Summary of substitution energy, change in volume per atom and distance to the site's neighbours across point defects in crystals that contain tungsten

This table holds substitution energy, change in volume per atom and distance to the site's neighbours of 11 point defects in crystals that contain tungsten, each computed with PBE+D3(BJ) using VASP 6.6.1.

| crystal | crystal structure | defect | substitution energy (eV) | change in volume (%) | mean distance to neighbours (Å) |
|---|---|---|---|---|---|
| W3MoTe4Se4 | Pmm2 | As-doped, cell of 24 atoms | 0.7 | -2.24 | 2.54 |
| WSe2 | P6_3/mmc | P-doped, cell of 24 atoms | 1.1 | -1.29 | 2.41 |
| WMo2SeS5 | P3m1 | V-doped, cell of 36 atoms | -0.3 | -1.17 | 2.36 |
| W2Mo2SeS7 | P3m1 | Cl-doped, cell of 48 atoms | 0.7 | -0.44 | 2.50 |
| WSnSe4 | P-6m2 | In-doped, cell of 24 atoms | -0.2 | -0.43 | 2.70 |
| NbWSe4 | P-6m2 | Mo-doped, cell of 24 atoms | -0.4 | -0.05 | 2.55 |
| TaNbW2Se8 | Pmm2 | Bi-doped, cell of 24 atoms | 1.7 | 1.05 | 3.02 |
| W2SeS3 | P-6m2 | Sb-doped, cell of 36 atoms | 2.8 | 1.46 | 2.76 |
| CrWSe2S2 | P3m1 | Sb-doped, −2% biaxial strain in the (0001) plane, cell of 24 atoms | 1.9 | 1.57 | 2.65 |
| NbWSe2S2 | P3m1 | In-doped, cell of 24 atoms | 3.8 | 2.18 | 2.64 |
| W3MoSe3S5 | Cm | Bi-doped, cell of 24 atoms | 2.3 | 2.58 | 2.87 |

Where the change in volume per atom is larger, the substitution energy is higher in most cases. Mo-doped NbWSe4 and P-doped WSe2 run against this: Mo-doped NbWSe4 has the larger change in volume per atom (-0.05 % against -1.29 %), yet its substitution energy is lower, -0.4 eV against 1.1 eV. The mean substitution energy is 1.9 eV among the 6 crystals that contain sulfur and 0.6 eV among the rest. The substitution energy spans -0.4 eV (Mo-doped NbWSe4) to 3.8 eV (In-doped NbWSe2S2). Defects are neutral, and their energies are for atoms exchanged with the pure elements.